Computed distance to the site's neighbours and change in volume per atom of point defects in crystals that contain copper

Here is a table of 10 point defects in crystals that contain copper with their distance to the site's neighbours and change in volume per atom, all calculated with PET-OMAD-S in UPET 0.3.1.

<table>
<tr><th>crystal</th><th>crystal structure</th><th>defect</th><th>mean distance to neighbours (Å)</th><th>change in volume (%)</th></tr>
<tr><td>CuOsO3</td><td>R-3c</td><td>Ag-doped, cell of 40 atoms</td><td>2.1473</td><td>1.17</td></tr>
<tr><td>Cu</td><td>fcc</td><td>6.25% Be</td><td>2.4794</td><td>-1.57</td></tr>
<tr><td>CuRh2Se4</td><td>spinel</td><td>Pt-doped, cell of 28 atoms</td><td>2.4989</td><td>0.70</td></tr>
<tr><td>AlCu3</td><td>Pmmn</td><td>25% Zn</td><td>2.5657</td><td>-0.35</td></tr>
<tr><td>TiAlCu2</td><td>Heusler</td><td>Nb-doped, cell of 32 atoms</td><td>2.6396</td><td>0.51</td></tr>
<tr><td>MgCuPI</td><td>Pmm2</td><td>25% Te</td><td>2.6701</td><td>4.06</td></tr>
<tr><td>ScCu2</td><td>I4/mmm</td><td>Ag-doped, cell of 27 atoms</td><td>2.7404</td><td>1.45</td></tr>
<tr><td>Cu2AuPd6Sn3</td><td>Pmmm</td><td>12.5% Ga</td><td>2.7923</td><td>0.64</td></tr>
<tr><td>CuAu3Sn4</td><td>P2/m</td><td>8.33% Ga</td><td>2.7982</td><td>0.25</td></tr>
<tr><td>CuAg5Sn2</td><td>Pm</td><td>20% Au, +0.8% biaxial strain in the (001) plane</td><td>2.9173</td><td>0.14</td></tr>
</table>

The distance to the site's neighbours is largest for CuAg5Sn2 with 20% Au, with 2.9173 Å, and smallest for Ag-doped CuOsO3, with 2.1473 Å. For these crystals, knowing the change in volume per atom does not help much in guessing the distance to the site's neighbours.